Calculated density, band gap and mean nearest-neighbour distance of crystals of space group Imm2

For this exercise I calculated the density, band gap and mean nearest-neighbour distance of 14 crystals of space group Imm2 with r2SCAN, running the unnamed code, and collected the results in the table below. Only the mean atomic mass is not a calculated result here. The formula determines it.

```
crystal     density (g/cm³)  mean atomic mass (u)  band gap (eV)  mean nearest-neighbour distance (Å)
PdRh7Mo               12.16                   103           0.00                               2.6431
Hf2Ti2NbN5             9.59                    62           0.00                               2.1776
CoNiRuGe6              7.77                    73           0.00                               2.4423
GaIn2N3                6.71                    57           0.35                               2.0211
Cd4HgTe5               6.06                   129           0.77                               2.8394
Cd4HgSe5               5.99                   105           0.64                               2.6574
ZnCd2Te3               5.67                   112           1.28                               2.7135
Cd3Te2Se               5.63                   112           0.99                               2.7210
ZrSiGe2O8              5.55                    33           2.97                               1.8538
GaIn4As5               5.50                    90           0.15                               2.5691
Cd4HgS5                5.28                    81           1.11                               2.5461
Ga3As2P                4.93                    65           1.38                               2.3932
AlGa2SbP2              4.21                    58           1.08                               2.4319
Al5Sb2As3              3.95                    60           1.06                               2.4989
```

Take the series Cd4HgS5 1.11 eV, Cd4HgSe5 0.64 eV, Cd4HgTe5 0.77 eV. One element goes down its group step by step, yet the band gap does not change in one direction. As a rule, where the density is higher, the band gap is smaller. Not every pair fits. The band gap of ZrSiGe2O8 is larger than that of Al5Sb2As3 (2.97 eV against 1.06 eV), although the density of ZrSiGe2O8 is higher (5.55 g/cm³ against 3.95 g/cm³). A similar density does not guarantee a similar band gap. For ZrSiGe2O8 I get 5.55 g/cm³ and 2.97 eV, for GaIn4As5 5.50 g/cm³ and 0.15 eV.